Table of minimum direct gaps: crystals that contain titanium

Listed here are the minimum direct gaps of 9 crystals that contain titanium, as obtained from HSE06 calculations run in the unnamed code. The calculations used structures that had first been relaxed with PBE. One column, the mean atomic mass, comes from the formula rather than from the calculations.

| crystal | mean atomic mass (u) | minimum direct gap (eV) |
|---|---|---|
| TiO2 (Pbca) | 27 | 3.890 |
| Ti2AlCuO6 (R3) | 28 | 2.224 |
| SrCaTi2O6 (I-42m) | 32 | 3.632 |
| BaCaTi2O6 (P4/mmm) | 37 | 3.475 |
| BaSrTi2O6 (Fm-3m) | 42 | 3.215 |
| ZrTiS4 (P-4m2) | 45 | 1.124 |
| HfTiO4 (Pmmn) | 48 | 3.776 |
| Ti2SnPbO6 (P4/mmm) | 52 | 2.347 |
| Ba4ZrHfTi2O12 (Amm2) | 55 | 3.904 |

Knowing the mean atomic mass of a crystal in this table tells little about its minimum direct gap. The largest minimum direct gap in the table belongs to Ba4ZrHfTi2O12, at 3.904 eV. The smallest belongs to ZrTiS4, at 1.124 eV.

A word of caution: some of the crystals listed here exist only on paper, and calculations of this kind do not show whether all of them can be made.